## Table of electron affinity, ionisation energy and minimum direct gap across films with (100) faces

For 9 films with (100) faces we calculated the electron affinity, ionisation energy and minimum direct gap with r2SCAN+D4, using VASP 6.6.1. The results are collected in the table below. The structures used here were first relaxed with r2SCAN. The tabulated values were then calculated on those fixed structures.

| crystal | crystal structure | film | electron affinity (eV) | ionisation energy (eV) | minimum direct gap (eV) |
|---|---|---|---|---|---|
| Al5As3P2(100) | I-4m2 | 5.9 Å | 5.019 | 5.66 | 0.802 |
| ZnCd2SeS2(100) | I-4m2 | 8.1 Å | 4.026 | 5.97 | 1.945 |
| NaMgSb(100) | P4/nmm | 11.5 Å | 3.025 | 4.35 | 1.334 |
| Ga3Sb2As(100) | I-4m2 | 6.3 Å | 4.611 | 4.82 | 0.508 |
| InI(100) | Cmcm | 9.5 Å | 3.369 | 5.41 | 2.040 |
| LaCuSeO(100) | P4/nmm | 8.0 Å | 1.878 | 3.63 | 1.775 |
| NaBF4(100) | Cmcm | 3.4 Å | 0.980 | 9.72 | 8.736 |
| NaHS(100) | P2_1/m | 11.3 Å | 1.508 | 5.17 | 3.661 |
| Al2InSb3(100) | I-4m2 | 6.7 Å | 4.705 | 4.98 | 0.787 |

The electron affinity spans a range from 0.980 eV for NaBF4(100) up to 5.019 eV for Al5As3P2(100). The table shows an inverse tendency between minimum direct gap and electron affinity. A larger minimum direct gap mostly comes with a smaller electron affinity.

Al5As3P2(100) and Ga3Sb2As(100) go against this tendency. The minimum direct gap of Al5As3P2(100) (0.802 eV) is larger than that of Ga3Sb2As(100) (0.508 eV), yet its electron affinity (5.019 eV) is larger than the electron affinity of Ga3Sb2As(100) (4.611 eV). ZnCd2SeS2(100) and NaMgSb(100) are a further exception. The minimum direct gap is larger for ZnCd2SeS2(100) (1.945 eV) than for NaMgSb(100) (1.334 eV), but the electron affinity does not follow, since 4.026 eV for ZnCd2SeS2(100) is larger than 3.025 eV for NaMgSb(100). The 3 crystals that contain sodium have a mean electron affinity of 1.838 eV. The others average 3.935 eV.